## Calculated onset of strong absorption and minimum direct gap of crystals of three elements

The onset of strong absorption and minimum direct gap listed here for 7 crystals of three elements are calculated values (LAK, VASP 6.6.1).

| crystal | structure | onset of absorption above 10 per μm (eV) | minimum direct gap (eV) |
|---|---|---|---|
| CuInS2 | P-4m2 | 2.049 | 0.487 |
| W3MoO12 | I4mm | 2.155 | 0.752 |
| CdGeP2 | I-42d | 2.286 | 1.410 |
| YCuS2 | P-4m2 | 2.612 | 2.019 |
| MgGeP2 | I-42d | 2.761 | 2.226 |
| SrTiO3 | cubic perovskite | 3.213 | 2.820 |
| Mg2PN3 | Cmc2_1 | 5.997 | 5.434 |

Every crystal holds the same rank in minimum direct gap as in onset of strong absorption. Crystals that contain phosphorus (3 in the table) average 3.681 eV in onset of strong absorption, while the others average 2.507 eV. No crystal in the table exceeds Mg2PN3 in onset of strong absorption (5.997 eV), and none falls below CuInS2 (2.049 eV).